# Data on volume per atom, bulk modulus and Poisson's ratio for crystals that contain germanium

Covered here: 8 crystals that contain germanium, each with its volume per atom, bulk modulus and Poisson's ratio as calculated by PET-MAD-S 1.6 in UPET.

| crystal | structure | volume per atom (Å³) | bulk modulus (GPa) | Poisson's ratio |
|---|---|---|---|---|
| ZnGeN2 | R-3m | 9.5 | 218 | 0.2971 |
| Ge3N4 | P6_3/m | 12.3 | 191 | 0.3137 |
| TaGe | I4_1md | 17.7 | 169 | 0.2273 |
| TaW2SiGe5 | Cm | 15.1 | 166 | 0.1754 |
| Si2Ge2SnC | P3m1 | 19.4 | 86 | 0.2394 |
| Si3Ge4Pb | Cm | 23.7 | 66 | 0.2597 |
| Ge4Pb7C3 | R3m | 26.3 | 54 | 0.3084 |
| GeS2 | P3_121 | 23.4 | 31 | 0.3131 |

At 0.3137, the Poisson's ratio of Ge3N4 is the highest listed. TaW2SiGe5 sits at the other end with 0.1754. Here, bulk modulus and Poisson's ratio show no consistent connection. Averaged over the 3 crystals that contain silicon, the Poisson's ratio is 0.2248. For the rest, it is 0.2919.